The table below gives the density, Poisson's ratio and Young's modulus of 10 crystals that contain silver, as calculated with PET-OMAD-S in UPET. Unlike the other columns, the mean atomic mass requires no calculation, being fixed by the formula.

| crystal | structure | density (g/cm³) | mean atomic mass (u) | Poisson's ratio | Young's modulus (GPa) |
|---|---|---|---|---|---|
| GaAgSnS4 | I-4 | 4.330 | 61 | 0.275 | 45.5 |
| AlInAg2Te4 | I-4 | 5.706 | 108 | 0.338 | 42.9 |
| Cu2AgPt | R-3m | 12.984 | 108 | 0.344 | 152.6 |
| AlAgSiSe4 | I-4 | 4.789 | 68 | 0.270 | 50.9 |
| In3AgSbAsSe2 | Pm | 5.719 | 101 | 0.342 | 46.0 |
| LiAg7 | Fm-3m | 9.682 | 95 | 0.339 | 97.6 |
| Ag2HgSnTe3S | Cc | 6.476 | 119 | 0.369 | 34.2 |
| AgHgPS3 | Cc | 5.745 | 73 | 0.314 | 41.0 |
| Li2AgGe | F-43m | 5.473 | 49 | 0.289 | 73.6 |
| Li3AgBr4 | Pm-3m | 4.392 | 56 | 0.318 | 38.8 |

Of the crystals in the table, Ag2HgSnTe3S has the highest Poisson's ratio, at 0.369, and AlAgSiSe4 the lowest, at 0.270. As a rule, the Poisson's ratio and the mean atomic mass rise together in this table, although individual crystals may depart from this. Compare Li2AgGe and AlAgSiSe4: the Poisson's ratio is higher for Li2AgGe (0.289 against 0.270), whereas the mean atomic mass of Li2AgGe is lower (49 u against 68 u). This does not follow the tendency.